This section treats 14 crystals that contain arsenic. The table gives their mean nearest-neighbour distance, maximum zone-centre phonon frequency without LO shift and density, each computed with PBEsol in GPAW 26.7.0.

| crystal | mean nearest-neighbour distance (Å) | max. phonon at Γ, no LO shift (cm⁻¹) | density (g/cm³) |
|---|---|---|---|
| B4SbAsP2 (Pmm2) | 2.0238 | 735.22 | 4.658 |
| BeGeAs2 (P3m1) | 2.3022 | 532.05 | 4.869 |
| LiRh2As (Heusler) | 2.5458 | 446.20 | 9.402 |
| Al4Sb3As (P-43m) | 2.5640 | 349.01 | 4.141 |
| Al3BiSbAs (P3m1) | 2.5821 | 348.37 | 4.833 |
| Mg2AsI (R3m) | 2.6092 | 344.65 | 3.332 |
| Al3SbAs4 (P-43m) | 2.5080 | 332.33 | 4.156 |
| AlIn3As4 (P-43m) | 2.5346 | 328.14 | 5.231 |
| TaNbAs2 (Imm2) | 2.5991 | 275.66 | 10.276 |
| GaInAs2 (R3m) | 2.5063 | 250.40 | 5.437 |
| MgCd2AsP (P3m1) | 2.6825 | 216.66 | 5.656 |
| In3Sb2As (Imm2) | 2.6949 | 210.77 | 5.717 |
| Ba2AsCl (R-3m) | 3.2454 | 150.53 | 4.524 |
| PbAs (WC type) | 3.2364 | 76.30 | 9.636 |

For the maximum zone-centre phonon frequency without LO shift, B4SbAsP2 marks the upper end of the table at 735.22 cm⁻¹, and PbAs marks the lower end at 76.30 cm⁻¹. The table shows a general tendency for the maximum zone-centre phonon frequency without LO shift to drop as the mean nearest-neighbour distance grows. One exception concerns Al3BiSbAs and GaInAs2: Al3BiSbAs has the larger mean nearest-neighbour distance, 2.5821 Å compared with 2.5063 Å, but its maximum zone-centre phonon frequency without LO shift, 348.37 cm⁻¹, is higher than the 250.40 cm⁻¹ of GaInAs2. Al4Sb3As and Al3SbAs4 form a further exception. Al4Sb3As has the larger mean nearest-neighbour distance (2.5640 Å against 2.5080 Å), but its maximum zone-centre phonon frequency without LO shift of 349.01 cm⁻¹ is higher than the 332.33 cm⁻¹ of Al3SbAs4.